A comparison of mean nearest-neighbour distance and bulk modulus for crystals of three elements

The 18 crystals of three elements in the table below are compared by their mean nearest-neighbour distance and bulk modulus, which were computed with SevenNet at the SevenNet-0 level.

| crystal | structure | mean nearest-neighbour distance (Å) | bulk modulus (GPa) |
|---|---|---|---|
| TiNbCo4 | Pmma | 2.49 | 186.87 |
| TiMnCo | Imma | 2.45 | 155.68 |
| HfTaSi4 | Pmma | 2.56 | 156.25 |
| FeCo4Ni | P3m1 | 2.45 | 130.59 |
| MnFe2Ni | Pmmm | 2.48 | 149.34 |
| CeGd3O4 | Amm2 | 2.32 | 98.61 |
| TiSiO4 | I4_1md | 1.80 | 251.88 |
| In2SiO5 | Pnma | 1.81 | 119.50 |
| ScHO2 | Pnma | 1.46 | 95.13 |
| TaNbCo4 | F-43m | 2.52 | 207.50 |
| Al3GaSe6 | Cm | 2.46 | 53.05 |
| CoNi2Mo | Pmmm | 2.49 | 231.24 |
| ZnIn2O4 | spinel | 2.10 | 135.21 |
| Si3Ge5Sn2 | P3m1 | 2.49 | 56.35 |
| La3NbO7 | Cmmm | 2.18 | 133.67 |
| In8NiAg3 | P422 | 2.83 | 51.65 |
| LuGaO3 | C2/m | 1.93 | 132.48 |
| Zn4CuO5 | I-4m2 | 1.99 | 130.86 |

Of all the crystals in the table, TiSiO4 has the highest bulk modulus at 251.88 GPa, while In8NiAg3 has the lowest bulk modulus at 51.65 GPa. For these crystals, the bulk modulus and the mean nearest-neighbour distance vary without any clear connection to each other. Among the 3 crystals that contain titanium, the bulk modulus averages 198.14 GPa, whereas the other crystals average 125.43 GPa.